**Crystals that contain oxygen: calculated formation energy and mean nearest-neighbour distance**

For 14 crystals that contain oxygen, the formation energy and mean nearest-neighbour distance were calculated with r2SCAN using GPAW, and the results are collected in the following table. The mean atomic mass given in the table is not a calculated result but follows directly from the chemical formula.

| crystal | structure | formation energy (eV/atom) | mean nearest-neighbour distance (Å) | mean atomic mass (u) |
|---|---|---|---|---|
| Al3WMo2O12 | C2/m | -2.6248 | 1.88 | 36.04 |
| TiNbW2O8 | Pmmm | -2.4666 | 1.98 | 53.04 |
| HfO2 | P4_2/nmc | -3.7520 | 2.07 | 70.16 |
| SiGeN2O | Cc | -1.1957 | 1.70 | 28.95 |
| Na2MgSiO4 | Pc | -2.6302 | 1.84 | 20.30 |
| BaTiO3 | Amm2 | -3.3744 | 2.07 | 46.64 |
| In2Pb2O5 | Ima2 | -1.4183 | 2.16 | 80.45 |
| Cu2O | P4_32_12 | -0.3127 | 1.87 | 47.70 |
| SnO2 | Cc | -1.4240 | 1.93 | 50.24 |
| ZnCdO2 | Cmmm | -1.3526 | 2.02 | 52.45 |
| Mg5ZnO6 | P4/mmm | -2.7246 | 2.10 | 23.57 |
| Tl3AsO3 | R3m | -0.9025 | 2.13 | 105.15 |
| Sc2TaNbN4O2 | Amm2 | -2.0726 | 1.94 | 45.18 |
| HfTiPb2O6 | Fm-3m | -2.6062 | 2.15 | 73.68 |

- Among all entries, the largest mean nearest-neighbour distance is found for In2Pb2O5 and the smallest mean nearest-neighbour distance for SiGeN2O, with values of 2.16 Å and 1.70 Å respectively.
- Sorting the crystals by mean nearest-neighbour distance reveals a general tendency for the mean atomic mass to be higher where the mean nearest-neighbour distance is larger.
- Comparing Mg5ZnO6 with SnO2 shows a departure from the tendency: Mg5ZnO6 has the larger mean nearest-neighbour distance (2.10 Å versus 1.93 Å) but the lower mean atomic mass (23.57 u versus 50.24 u).